Computed band gaps for crystals that contain mercury

Using VASP at the sX-LDA level, I obtained the band gaps of 11 crystals that contain mercury, as listed below. I did not relax the structures again, as this had been done beforehand with r2SCAN. I did not calculate the mean atomic mass. It is fixed by the chemical formula alone.

\begin{tabular}{lrr}
\hline
crystal & band gap (eV) & mean atomic mass (u) \\
\hline
HgS (R3m) & 0.23 & 116.3 \\
Cd2HgTe3 (P3m1) & 0.57 & 134.7 \\
Hg2C (antifluorite) & 0.00 & 137.7 \\
Hg5Se4S (R3m) & 0.00 & 135.1 \\
HgSe (P3\_221) & 1.31 & 139.8 \\
HgSe (rock salt) & 0.00 & 139.8 \\
HgO (R3m) & 0.00 & 108.3 \\
HgS (P3\_221) & 1.99 & 116.3 \\
HgTe (P3\_221) & 0.88 & 164.1 \\
HgSe (wurtzite) & 0.00 & 139.8 \\
Cd2HgSe3 (P3m1) & 0.62 & 110.4 \\
\hline
\end{tabular}

No clear tendency links the band gap to the mean atomic mass among these crystals. Although Hg2C and HgSe (P3_221) have nearly equal mean atomic masses, 137.7 u and 139.8 u, their band gaps of 0.00 eV and 1.31 eV are clearly different.